Calculated shear modulus, band gap and transverse speed of sound for crystals that contain bismuth

Entries: 8 crystals that contain bismuth. For each, shear modulus, band gap and transverse speed of sound as calculated with PW91 (SIESTA 5.4.2).

\begin{tabular}{lrrr}
\hline
crystal & shear modulus (GPa) & band gap (eV) & transverse speed of sound (km/s) \\
\hline
TaNbBi2 (Imm2) & 43 & 0.000 & 1.9 \\
AlIn3BiAs3 (Amm2) & 22 & 0.000 & 2.0 \\
AlInBi2 (Amm2) & 21 & 0.000 & 1.6 \\
LiBiTe2 (R-3m) & 20 & 1.085 & 1.7 \\
TlBiTe2 (R-3m) & 17 & 0.455 & 1.5 \\
NaBiTe2 (R-3m) & 17 & 1.094 & 1.7 \\
KBiTe2 (R-3m) & 15 & 1.098 & 1.6 \\
KMgBi (P4/nmm) & 13 & 0.402 & 1.7 \\
\hline
\end{tabular}

LiBiTe2 1.085 eV, NaBiTe2 1.094 eV, KBiTe2 1.098 eV. Band gap increases with each step down the group. Crystals with a larger band gap mostly have a lower shear modulus. NaBiTe2 vs KMgBi: the band gap of NaBiTe2 is larger (1.094 eV vs 0.402 eV), its shear modulus higher (17 GPa vs 13 GPa). Contrary to the trend.